We calculated the distance to the site's neighbours and change in volume per atom of 8 point defects in crystals that contain antimony with SevenNet-l3i5, running the calculations in SevenNet. The table gathers the results.

| crystal | crystal structure | defect | mean distance to neighbours (Å) | change in volume (%) |
|---|---|---|---|---|
| Ga4SbP3 | P-43m | Ge-doped, cell of 32 atoms | 2.4635 | 0.663 |
| AlGa3Sb4 | P-43m | 6.25% Ge | 2.5044 | −1.734 |
| Ba2Cu2SbP | P-6m2 | Te-doped, cell of 24 atoms | 2.6344 | 0.152 |
| Zr3Ni3Sb4 | I-43d | Co-doped, cell of 40 atoms | 2.6430 | −0.190 |
| Ga4Sb3P | P-43m | Cd-doped, cell of 32 atoms | 2.7422 | 1.197 |
| GaIn3Sb2As2 | Pm | 12.5% Sn | 2.9426 | 0.189 |
| AuSb2 | Pa-3 | Pb-doped, cell of 24 atoms | 2.9633 | 0.564 |
| Na9Sb2P | Immm | S-doped, cell of 24 atoms | 3.4547 | −1.486 |

For distance to the site's neighbours, the table runs from 2.4635 Å for Ge-doped Ga4SbP3 up to 3.4547 Å for S-doped Na9Sb2P. The change in volume per atom and the distance to the site's neighbours do not follow each other in any clear way across these crystals.